Calculated minimum direct gaps for crystals that contain titanium

We calculated the minimum direct gaps of 15 crystals that contain titanium with mBJ, using VASP. The results are summarized in the table. The structures used here come from an earlier relaxation with r2SCAN. The column for mean atomic mass needs no calculation, since the formula determines it.

| crystal | minimum direct gap (eV) | mean atomic mass (u) |
|---|---|---|
| TiC3O8 (C2) | 3.6 | 17.66 |
| MgTiO3 (P4mm) | 4.2 | 24.03 |
| TiO2 (P3_121) | 4.4 | 26.62 |
| Sc2Ti2O7 (Fd-3m) | 3.6 | 27.06 |
| TiMnO3 (R3c) | 1.8 | 30.16 |
| TiGeN2O (Cm) | 3.1 | 32.90 |
| Ti2ZnGeO6 (R3) | 2.1 | 32.97 |
| SrTiO3 (cubic perovskite) | 3.3 | 36.70 |
| KLaTi2O6 (Fm-3m) | 2.8 | 36.97 |
| KBaTiNbO6 (F-43m) | 2.5 | 41.32 |
| HfTiGe2O8 (I-4) | 3.7 | 41.63 |
| Sr2TiSnO6 (P4/mmm) | 3.9 | 43.78 |
| CaTi2PbO6 (P4/mmm) | 2.3 | 43.90 |
| Sr2Ti3PbO9 (P4/mmm) | 2.9 | 44.67 |
| Ba2TiSnO6 (P4/mmm) | 3.6 | 53.72 |

Of all entries, TiMnO3 shows the smallest minimum direct gap, 1.8 eV, while TiO2 shows the largest, 4.4 eV. There is no clear connection between the mean atomic mass and the minimum direct gap of these crystals.